For 19 crystals that contain barium, the bulk modulus, minimum optical phonon frequency and longitudinal speed of sound were calculated with PBEsol using the unnamed code, and the results are given below.

```
crystal      structure  bulk modulus (GPa)  min. optical phonon at Γ (cm⁻¹)  longitudinal speed of sound (km/s)
BaBiAsO6          P312               91.39                             89.6                                 4.8
Ba2Cu3O5          Cmmm              104.69                             52.8                                 5.2
BaCd2As2         P-3m1               51.53                             55.3                                 3.8
BaSrHfTiO6        Pmmm              175.69                           -263.5                                 6.8
BaMo3Te3        P6_3/m               56.59                             54.7                                 3.6
BaLi5           P6/mmm               12.36                             66.8                                 3.3
Ba2AlOsS6        Fm-3m               84.24                           -109.2                                 4.9
Ba2SrS3           Immm               48.17                             78.3                                 4.5
BaGa3Pt           I4mm               72.23                             72.7                                 3.7
BaTiS4            C2/c               35.42                             51.3                                 4.0
Ba2HfTaO6        Fm-3m              181.94                            108.1                                 5.9
Ba2TaBiO6         C2/m              134.31                             62.3                                 4.9
BaSrRh4Ge4        C2/m               83.47                             64.9                                 4.4
Ba2TiPbO6         Amm2              111.43                             75.8                                 5.2
Ba2FePbO6        Fm-3m              135.20                             43.9                                 5.5
Ba2Ca3As2O2     I4/mmm               48.47                             48.5                                 4.4
Ba2TiNbO6       P4/mmm              181.92                             98.2                                 7.1
Ba2AgSbO6         I4/m              110.89                             95.4                                 4.8
Ba2ZnAsN        P2_1/m               46.71                             53.2                                 3.7
```

Crystals with a higher longitudinal speed of sound mostly have a higher bulk modulus as well. Compare Ba2SrS3 and BaGa3Pt: the longitudinal speed of sound is 4.5 km/s for Ba2SrS3 and 3.7 km/s for BaGa3Pt, while the bulk modulus is 48.17 GPa and 72.23 GPa. So the crystal with the higher longitudinal speed of sound here has the lower bulk modulus. At 7.1 km/s, the longitudinal speed of sound of Ba2TiNbO6 is the highest in the table. The lowest is that of BaLi5, at 3.3 km/s. Of the crystals, 10 contain oxygen. Their mean longitudinal speed of sound is 5.5 km/s, compared with 4.0 km/s for the remainder. Any negative value in the phonon column represents an imaginary frequency. Such a value means that this form of the structure is not stable.